# Crystals that contain oxygen: band gaps

The values in the table are computed ones: the band gaps of 11 crystals that contain oxygen, from PBE+D3 runs in GPAW 26.7.0. We did not relax the structures with the same method. They had been relaxed with PBE before these calculations. We list the mean atomic mass as well, but it is fixed by the formula and not computed in these runs.

| crystal | structure | band gap (eV) | mean atomic mass (u) |
|---|---|---|---|
| Lu2AlGaO6 | R3 | 3.3 | 54 |
| Ag5HgSbO6 | P-31c | 0.0 | 74 |
| Si4GeSnO12 | C2 | 3.7 | 28 |
| In2CdSnO6 | P-6m2 | 0.0 | 56 |
| InP3O9 | Cc | 4.4 | 27 |
| MgZn3O4 | Pm | 1.3 | 36 |
| CsAsH2O4 | P2_1 | 3.9 | 34 |
| MgSn3O4 | Cm | 1.2 | 56 |
| ZnCdSnO4 | Pmc2_1 | 0.6 | 51 |
| AlGaO3 | Cm | 3.0 | 29 |
| Si2GeO6 | C2 | 4.6 | 25 |

If you compare two crystals from the table, the one with the higher mean atomic mass usually has the smaller band gap. Compare Lu2AlGaO6 with MgZn3O4. Although Lu2AlGaO6 has a higher mean atomic mass (54 u versus 36 u), its band gap is larger (3.3 eV versus 1.3 eV). If we split the table into the 4 crystals that contain tin and the rest, the mean band gap comes out at 1.4 eV and 2.9 eV respectively.